# Crystals of space group P-6m2, calculated minimum optical phonon frequency, elastic constant C33 and Debye temperature

The table lists minimum optical phonon frequency, elastic constant C33 and Debye temperature for 17 crystals of space group P-6m2, calculated with MACE-MPA-0 in MACE.

| crystal | min. optical phonon at Γ (cm⁻¹) | C33 (GPa) | elastic Debye temperature (K) |
|---|---|---|---|
| MnZnSe2 | -101 | 62.4 | 189.2 |
| InAgBi2 | 33 | 67.2 | 109.5 |
| Zn2TeSe | 27 | 116.2 | 139.9 |
| NiAg9 | 21 | 146.7 | 223.6 |
| Ti3Fe3Sn2 | 67 | 154.2 | 248.9 |
| La2FeBiO6 | 39 | 158.7 | 326.4 |
| GaInBi2O6 | 48 | 188.1 | 325.5 |
| Mn2Co2SiGe | -66 | 200.4 | 443.1 |
| Ti4AlAsC2 | 103 | 211.2 | 593.2 |
| Ru7Si4 | 56 | 283.3 | 335.2 |
| AlGaW4C2 | 54 | 296.3 | 370.0 |
| Ni3Pd | 82 | 321.4 | 409.4 |
| W2P3 | 85 | 478.2 | 383.2 |
| TaVBe2B2 | 233 | 486.0 | 868.5 |
| TaVN2 | 144 | 529.7 | 482.1 |
| CoRu7 | 67 | 579.3 | 561.0 |
| WMo2N3 | 71 | 897.3 | 665.6 |

Crystals with a higher Debye temperature mostly have a higher elastic constant C33. The trend does not hold for Ti4AlAsC2 and W2P3. With 593.2 K against 383.2 K, the Debye temperature of Ti4AlAsC2 is higher, while its elastic constant C33, 211.2 GPa against 478.2 GPa, is lower. TaVBe2B2 has the highest Debye temperature in the table, 868.5 K. The lowest Debye temperature, 109.5 K, belongs to InAgBi2. Where the table gives a negative phonon frequency, the frequency is imaginary and the structure is not stable in this form.